## Calculated work function, maximum atomic spin moment and density of states near the Fermi level of films that contain nickel

Here I report calculated work function, maximum atomic spin moment and density of states near the Fermi level for 16 films that contain nickel. All values come from PBEsol calculations carried out in SIESTA 5.4.2. The geometries come from an earlier relaxation with PBE, not from the method used for the properties.

```
crystal          crystal structure                     film  work function (eV)  max. spin moment of an atom (μB)  DOS within 0.2 eV of the Fermi level (states/eV per atom)
Fe3Co2Ni(110)               P4/mmm                    6.1 Å                 4.8                              2.99                                                       0.75
Mn3Ni2O5(001)                    –  11 Å, Ni at the surface                 4.3                              4.21                                                       0.78
FeNi(101)                   P4/mmm                   16.5 Å                 4.8                              2.90                                                       0.78
Fe2Co2NiPt(110)             P4/mmm                    4.1 Å                 4.8                              3.02                                                       0.78
Fe2CoNiB2(110)                Fmm2                    5.4 Å                 4.3                              2.88                                                       0.81
MnFeNi2(110)                P4/mmm                    7.4 Å                 4.1                              4.08                                                       0.86
CoNi3B2(110)                  Fmm2                    3.6 Å                 4.5                              1.20                                                       0.96
Fe3Ni3Pt2(111)                   –   9 Å, Ni at the surface                 5.0                              2.91                                                       0.98
Fe3Ni2(100)                   C2/m                   17.4 Å                 4.4                              2.76                                                       1.04
Fe2Ni3(100)                   C2/m                    7.2 Å                 4.2                              2.85                                                       1.12
MnNi3(111)              Cu3Au type                    8.2 Å                 4.6                              3.63                                                       1.13
CoNiCu(110)                   I4mm                    7.1 Å                 4.6                              1.89                                                       1.14
FeNi3(111)              Cu3Au type                    4.1 Å                 5.0                              2.90                                                       1.25
VNi2(010)                     Immm                    3.6 Å                 4.2                              1.37                                                       1.54
Ni3Pt2(100)                   C2/m                   11.2 Å                 5.1                              0.85                                                       1.65
Ni3Pd2(001)                   C2/m                   10.9 Å                 4.7                              0.88                                                       1.67
```

Ni3Pd2(001) shows the highest density of states near the Fermi level in the table, 1.67 states/eV per atom, while Fe3Co2Ni(110) shows the lowest, 0.75 states/eV per atom. Across the table, the maximum atomic spin moment and the density of states near the Fermi level broadly move in opposite directions. An exception is found for MnNi3(111) and Fe2CoNiB2(110): the maximum atomic spin moment of MnNi3(111) is larger (3.63 μB against 2.88 μB), yet its density of states near the Fermi level is higher (1.13 states/eV per atom against 0.81 states/eV per atom). Averaged over the 9 crystals that contain iron, the density of states near the Fermi level is 0.93 states/eV per atom. The remaining crystals average 1.27 states/eV per atom.